### A table of crystals of space group P-62m that contain tin with their volume per atom and density

Let us work through a set of 13 crystals of space group P-62m that contain tin. Their volume per atom and density were calculated with VASP at the PBE level and are listed below. The mean atomic mass needs no calculation of the electronic structure. The formula is enough to give it.

| crystal | mean atomic mass (u) | volume per atom (Å³) | density (g/cm³) |
|---|---|---|---|
| SnF5 | 35.62 | 10.9 | 5.4 |
| Si5Sn | 43.19 | 17.4 | 4.1 |
| SnF3 | 43.93 | 15.3 | 4.8 |
| Mg3Sn2N2 | 48.34 | 25.1 | 3.2 |
| BeSn2S3 | 57.10 | 20.6 | 4.6 |
| Si3Sn2 | 64.33 | 31.6 | 3.4 |
| Ti2Sn | 71.48 | 19.2 | 6.2 |
| Ge5Sn | 80.31 | 25.6 | 5.2 |
| SnSe5 | 85.59 | 23.7 | 6.0 |
| Si2Sn5 | 92.82 | 39.1 | 3.9 |
| Sn5As3 | 102.29 | 25.6 | 6.6 |
| SiSn5 | 103.61 | 25.8 | 6.7 |
| SnTe3 | 125.38 | 34.0 | 6.1 |

Of all the crystals listed, Si2Sn5 has the largest volume per atom, 39.1 Å³, while SnF5 has the smallest, 10.9 Å³. Now compare mean atomic mass with volume per atom. On the whole, the crystals with a higher mean atomic mass are also the ones whose volume per atom is larger. A departure from this is found for Ti2Sn and Mg3Sn2N2. Although the mean atomic mass of Ti2Sn is higher (71.48 u versus 48.34 u), its volume per atom is smaller (19.2 Å³ versus 25.1 Å³).